### Crystals of two elements: density and volume per atom

For 11 crystals of two elements, the density and volume per atom were computed at the RPBE level in SIESTA 5.4.2 and are listed here.

| crystal | density (g/cm³) | volume per atom (Å³) |
|---|---|---|
| NaC8 (Fddd) | 1.9 | 11.5 |
| HfO2 (P4_2/nmc) | 10.0 | 11.7 |
| Al2Co (I4/mmm) | 4.8 | 13.0 |
| Zn2Cu (cubic Laves) | 7.4 | 14.5 |
| WMo (CsCl type) | 14.3 | 16.2 |
| Al11Ga (Amm2) | 3.0 | 16.7 |
| GeO2 (P6_222) | 3.3 | 17.4 |
| Mg3Cd (P6_3/mmc) | 3.4 | 22.5 |
| Si2Pb (P3m1) | 5.2 | 28.1 |
| HgSe (zinc blende) | 7.5 | 30.9 |
| Sn5C (P3m1) | 5.4 | 31.2 |

The volume per atom ranged from 11.5 Å³ for NaC8 to 31.2 Å³ for Sn5C. We found no clear connection between the density and the volume per atom of these crystals. We obtained density as mean atomic mass over volume per atom, taking u and Å³ and multiplying by 1.6605 to get g/cm³. Although their densities were close, 7.4 g/cm³ for Zn2Cu and 7.5 g/cm³ for HgSe, the volume per atom differed clearly: 14.5 Å³ against 30.9 Å³.